The table covers 12 crystals that contain silicon. Their Fermi velocity and density of states near the Fermi level were obtained from calculations with optB86b-vdW in VASP 6.6.1. The structures used here come from an earlier relaxation with PBEsol.

```
crystal                mean Fermi velocity (×10⁵ m/s)  DOS within 0.2 eV of the Fermi level (states/eV per atom)
Si2GeC (R3m)                                    7.713                                                      0.225
ZrSiN2 (P4/mmm)                                 7.271                                                      0.417
Re2Si (I4/mmm)                                  6.515                                                      0.409
LaPd2Si (R-3m)                                  5.712                                                      0.519
Ta2SiC (R-3m)                                   5.241                                                      0.646
Nb2SiC (R-3m)                                   4.888                                                      0.674
RuSi2 (I4/mmm)                                  4.874                                                      0.624
WSiC2 (P3m1)                                    4.553                                                      0.269
Ti2SiC (R-3m)                                   4.058                                                      0.464
LaCo2Si (R-3m)                                  2.418                                                      0.841
CoMoSi (half-Heusler)                           1.853                                                      1.347
VNiSi (half-Heusler)                            1.425                                                      1.331
```

Across the table, the density of states near the Fermi level largely falls as the Fermi velocity rises. The trend does not hold for LaPd2Si compared with WSiC2. With a Fermi velocity of 5.712 ×10⁵ m/s against 4.553 ×10⁵ m/s, LaPd2Si still has the higher density of states near the Fermi level, 0.519 states/eV per atom against 0.269 states/eV per atom. Ta2SiC and Ti2SiC also depart from the trend. The Fermi velocity of Ta2SiC is higher, 5.241 ×10⁵ m/s compared with 4.058 ×10⁵ m/s, but its density of states near the Fermi level of 0.646 states/eV per atom is higher than the 0.464 states/eV per atom of Ti2SiC. Of all entries, the Fermi velocity is highest for Si2GeC, at 7.713 ×10⁵ m/s, and lowest for VNiSi, at 1.425 ×10⁵ m/s.